For 10 crystals of two elements, the table gives elastic constant C11, Young's modulus and Poisson's ratio as calculated with PET-OMat-S in UPET.

```
crystal              C11 (GPa)  Young's modulus (GPa)  Poisson's ratio
Cu7Au (Fm-3m)              173                  117.6           0.3625
HfO2 (P4_2/nmc)            367                  150.3           0.3586
Ni3Pd (P4/mmm)             303                  202.1           0.3241
CoO (rock salt)            259                  181.3           0.3143
CuBr (zinc blende)          54                   34.2           0.3732
GaN (wurtzite)             341                  286.4           0.2214
CaPt2 (cubic Laves)        182                  138.6           0.3168
CoAg (P4/nmm)              170                  104.7           0.3488
FePt3 (Cu3Au type)         276                  213.6           0.3260
Ta2Ag (I4/mcm)             272                   70.7           0.4381
```

The highest Poisson's ratio in the table belongs to Ta2Ag, 0.4381, the lowest to GaN, 0.2214. The Young's modulus mostly falls as the Poisson's ratio rises: a higher Poisson's ratio tends to mean a lower Young's modulus. FePt3 and CoO run against this: FePt3 has the higher Poisson's ratio (0.3260 against 0.3143), yet its Young's modulus is higher (213.6 GPa against 181.3 GPa).